For 7 crystals that contain bismuth, the band gap, volume per atom and density were calculated with revPBE+D3(BJ) in VASP. The results are given below.

```
crystal     structure  band gap (eV)  volume per atom (Å³)  density (g/cm³)
SnPbBi2           R3m            0.0                 31.78            9.718
TlBi        CsCl type            0.0                 29.49           11.639
AlInBiP          Pmm2            0.0                 27.91            5.679
RbBiO2           R-3m            0.9                 18.73            7.236
KBiO2            R-3m            1.0                 17.52            6.637
LiBiO2           R-3m            1.3                 13.05            7.884
In2Ag3BiO6       C2/m            1.8                 16.01            7.419
```

The largest and smallest values of volume per atom are found for SnPbBi2 (31.78 Å³) and LiBiO2 (13.05 Å³) respectively. In general, a larger volume per atom goes with a smaller band gap in this table.

Compare In2Ag3BiO6 and LiBiO2: the volume per atom is 16.01 Å³ for In2Ag3BiO6 and 13.05 Å³ for LiBiO2, so In2Ag3BiO6 has the larger volume per atom. Its band gap is nevertheless larger, at 1.8 eV against 1.3 eV. Crystals that contain oxygen, 4 in total, average 16.33 Å³ in volume per atom, compared with 29.73 Å³ for the remaining ones.